The maximum shift of a host atom, outward shift of the neighbours and defect formation energy of 7 germanium vacancies are shown below. They were computed with VASP 6.6.1 at the PBEsol level.

| crystal | crystal structure | defect | max. shift of a host atom (Å) | mean outward shift of neighbours (Å) | defect formation energy (eV) |
|---|---|---|---|---|---|
| HfTiSi3Ge | Cm | Ge vacancy (next to 4 Hf, 2 Si and 2 Ti), cell of 23 atoms | 0.356 | −0.092 | 1.125 |
| SiGe3Sn2N8 | Pm | Ge vacancy (site 3 of 3), cell of 27 atoms | 0.527 | 0.013 | 9.192 |
| YTaGe2O8 | I-4m2 | Ge vacancy (site 2 of 2), cell of 35 atoms | 0.323 | 0.080 | 10.783 |
| SiGeO4 | Cmmm | Ge vacancy, −2.25% biaxial strain in the (001) plane, cell of 23 atoms | 0.120 | 0.053 | 11.015 |
| Ru4Si3Ge | R3 | Ge vacancy, cell of 31 atoms | 0.130 | −0.064 | 2.536 |
| Ti2SiGe | Pmmm | Ge vacancy, cell of 31 atoms | 0.069 | −0.038 | 2.301 |
| SiGe3Sn2 | P3m1 | Ge vacancy (next to 1 Ge and 3 Sn), cell of 23 atoms | 0.376 | −0.357 | 1.587 |

The Ge vacancy in YTaGe2O8 has the largest outward shift of the neighbours in the table (0.080 Å). The smallest belongs to the Ge vacancy in SiGe3Sn2 (−0.357 Å). The defect formation energy and the outward shift of the neighbours tend to rise together. A higher defect formation energy usually goes with a larger outward shift of the neighbours. The tendency does not hold for the Ge vacancy in SiGeO4 and the Ge vacancy in YTaGe2O8. The defect formation energy of the Ge vacancy in SiGeO4 is higher: 11.015 eV against 10.783 eV. But its outward shift of the neighbours is smaller: 0.053 Å against 0.080 Å.

Each defect is neutral. Its energy is given for atoms exchanged with the pure elements.